### Crystals of space group Ima2 and their mean nearest-neighbour distance and density

Calculations with GPAW 26.7.0 at the PBEsol level have now been completed for 9 crystals of space group Ima2, and the table gives their mean nearest-neighbour distance and density. Only the mean atomic mass does not come from the calculations, since it follows directly from the formula.

| crystal | mean atomic mass (u) | mean nearest-neighbour distance (Å) | density (g/cm³) |
|---|---|---|---|
| SiO2 | 20 | 1.63 | 1.84 |
| TiCrCuS4 | 42 | 2.26 | 4.10 |
| Al3BSbAs3 | 55 | 2.29 | 4.18 |
| TiCrCuSe4 | 68 | 2.38 | 5.77 |
| SiGeSn | 73 | 2.47 | 4.81 |
| WSnSeS3 | 80 | 2.44 | 5.65 |
| CoPtB | 88 | 2.08 | 14.14 |
| TiCrCuTe4 | 96 | 2.55 | 6.55 |
| TaReSi | 132 | 2.52 | 14.80 |

At 2.55 Å, the mean nearest-neighbour distance of TiCrCuTe4 is the largest in the set, while SiO2 comes lowest with 1.63 Å. In general, the mean atomic mass is higher where the mean nearest-neighbour distance is larger, with some exceptions.

The trend does not hold for TiCrCuSe4 and CoPtB. Although TiCrCuSe4 has the larger mean nearest-neighbour distance (2.38 Å against 2.08 Å), its mean atomic mass is lower: 68 u against 88 u. Going down the group in TiCrCuS4 2.26 Å, TiCrCuSe4 2.38 Å, TiCrCuTe4 2.55 Å, the mean nearest-neighbour distance increases every time.